# Results on Young's modulus, Debye temperature and mean nearest-neighbour distance for crystals of two elements

The following table gives calculated values for 7 crystals of two elements. The Young's modulus, Debye temperature and mean nearest-neighbour distance were computed with r2SCAN, and all runs were performed with VASP 6.6.1.

<table>
<tr><th>crystal</th><th>structure</th><th>Young's modulus (GPa)</th><th>elastic Debye temperature (K)</th><th>mean nearest-neighbour distance (Å)</th></tr>
<tr><td>MnFe</td><td>P4/mmm</td><td>418.22</td><td>651.0</td><td>2.43</td></tr>
<tr><td>PtW</td><td>Pmma</td><td>408.97</td><td>371.6</td><td>2.74</td></tr>
<tr><td>Si5C</td><td>P3m1</td><td>179.58</td><td>694.8</td><td>2.13</td></tr>
<tr><td>TaS4</td><td>P4/mcc</td><td>140.39</td><td>403.9</td><td>2.25</td></tr>
<tr><td>NiF2</td><td>rutile</td><td>115.09</td><td>445.3</td><td>1.99</td></tr>
<tr><td>CaAl2</td><td>cubic Laves</td><td>111.48</td><td>517.9</td><td>2.99</td></tr>
<tr><td>SiSe2</td><td>I-42d</td><td>42.23</td><td>233.4</td><td>2.29</td></tr>
</table>

No clear relation between mean nearest-neighbour distance and Debye temperature is apparent in this table. The mean nearest-neighbour distance ranges from 1.99 Å for NiF2 to 2.99 Å for CaAl2.